The table lists the defect formation energy and maximum shift of a host atom of 13 point defects in crystals that contain sulfur, calculated with PBEsol in VASP 6.6.1.

\begin{tabular}{lrrrr}
\hline
crystal & crystal structure & defect & defect formation energy (eV) & max. shift of a host atom (Å) \\
\hline
Bi2SO2 & P-3m1 & Bi interstitial, cell of 31 atoms & 4.15 & 2.664 \\
TiS & NiAs type & S interstitial, cell of 37 atoms & 3.68 & 1.043 \\
MoS3 & Imma & Mo-on-S antisite (2-fold site), cell of 32 atoms & 2.50 & 0.817 \\
NaCu4S4 & P-3m1 & S-on-Cu antisite (3-fold site), cell of 36 atoms & 1.93 & 0.195 \\
Cd4SeS3 & P3m1 & H interstitial, cell of 33 atoms & 1.58 & 0.803 \\
TiSeS & – & Se vacancy, sheet, cell of 35 atoms & 1.52 & 0.335 \\
CrCuS2 & R3m & Cu-on-Cr antisite, cell of 28 atoms & 1.34 & 0.222 \\
ReTeS & F-43m & H interstitial, cell of 25 atoms & 1.25 & 0.044 \\
TlNi2S2 & I4/mmm & Tl vacancy, cell of 24 atoms & 0.50 & 0.125 \\
Mg2SeS & Cm & Se-on-S antisite (site 1 of 3), cell of 36 atoms & 0.41 & 0.112 \\
Cd2SeS & P3m1 & S-on-Se antisite (site 2 of 2), cell of 32 atoms & -0.14 & 0.119 \\
PdS & NiAs type & O interstitial, +2\% biaxial strain in the (0001) plane, cell of 37 atoms & -0.25 & 0.728 \\
WSeS & – & S-on-Se antisite, sheet, cell of 36 atoms & -0.54 & 0.046 \\
\hline
\end{tabular}

There is a general trend in the table. When the maximum shift of a host atom is larger, the defect formation energy is in most cases higher as well. Compare the O interstitial in PdS with the H interstitial in ReTeS: the maximum shift of a host atom is larger for the O interstitial in PdS (0.728 Å) than for the H interstitial in ReTeS (0.044 Å), while the defect formation energy of the O interstitial in PdS (-0.25 eV) is lower than that of the H interstitial in ReTeS (1.25 eV). This is an exception to the tendency. No crystal in the table has a maximum shift of a host atom above that of the Bi interstitial in Bi2SO2, which is 2.664 Å, and none has one below that of the H interstitial in ReTeS, which is 0.044 Å.

Defect energies here are for neutral defects, with atoms exchanged with the pure elements.